Calculations with rev-vdW-DF2, carried out in VASP 6.6.1, provide the outward shift of the neighbours, maximum shift of a host atom and defect formation energy of the 18 point defects in crystals that contain antimony listed in the table below.

```
crystal      crystal structure                                             defect  mean outward shift of neighbours (Å)  max. shift of a host atom (Å)  defect formation energy (eV)
BSbN2                     P3m1          N vacancy (site 4 of 4), cell of 31 atoms                                  0.22                           0.26                           5.9
GaBSbN                     R3m                 B-on-Ga antisite, cell of 28 atoms                                 -0.41                           0.44                           2.1
BiSbTe2Se                  R3m         Se vacancy (6-fold site), cell of 29 atoms                                 -0.13                           0.28                           2.1
Sb4Se3S3                    Pm          S vacancy (site 2 of 6), cell of 39 atoms                                 -0.26                           0.52                           1.8
Bi3Sb3Se4S2               P3m1         Se vacancy (site 1 of 4), cell of 35 atoms                                 -0.16                           0.38                           1.7
SnBiSbSe4                  R3m                Se-on-Sn antisite, cell of 28 atoms                                  0.15                           0.18                           1.6
GeSb2Te4                   R3m        Te vacancy (next to 3 Sb), cell of 27 atoms                                 -0.11                           0.18                           1.5
GeSb2Te2Se2                R3m        Se vacancy (next to 3 Sb), cell of 27 atoms                                 -0.07                           0.15                           1.5
Ge2SbAsTe5                P3m1        Te vacancy (next to 3 As), cell of 35 atoms                                 -0.01                           0.31                           1.5
SnSb2Te4                  R-3m                       Sb vacancy, cell of 27 atoms                                 -0.02                           0.23                           1.3
GeSb2Se4                   R3m                Se-on-Ge antisite, cell of 28 atoms                                  0.23                           0.26                           1.2
YGe2SbTe5                 P3m1                Te-on-Sb antisite, cell of 36 atoms                                  0.10                           0.22                           1.1
SnBiSbTe4                  R3m                Sb-on-Sn antisite, cell of 28 atoms                                 -0.03                           0.04                           0.9
ScGe2SbTe5                P3m1         Ge vacancy (site 1 of 2), cell of 35 atoms                                 -0.05                           0.35                           0.5
GeSb4Te7                 P-3m1  Sb-on-Te antisite (site 2 of 4), cell of 36 atoms                                 -0.13                           0.13                           0.5
GeBi2Sb2Te7               P3m1  Sb-on-Bi antisite (site 2 of 2), cell of 36 atoms                                 -0.05                           0.07                           0.2
Sb4Te2Se3S                  Cm   S-on-Se antisite (site 1 of 3), cell of 30 atoms                                 -0.04                           0.05                          -0.1
Sb4Te5Se                  C2/m  Se-on-Te antisite (site 1 of 3), cell of 30 atoms                                 -0.05                           0.06                          -0.1
```

The maximum shift of a host atom ranges from 0.04 Å for the Sb-on-Sn antisite in SnBiSbTe4 to 0.52 Å for the S vacancy in Sb4Se3S3. On the whole, the defect formation energy is higher where the maximum shift of a host atom is larger. Compared with the Se-on-Sn antisite in SnBiSbSe4, the Ge vacancy in ScGe2SbTe5 has the larger maximum shift of a host atom (0.35 Å against 0.18 Å) and nevertheless the lower defect formation energy (0.5 eV against 1.6 eV), contrary to the tendency. Averaged over the 12 crystals that contain tellurium, the maximum shift of a host atom is 0.17 Å. For the others, the mean is 0.34 Å. All defects are neutral, and their energies refer to the exchange of atoms with the pure elements.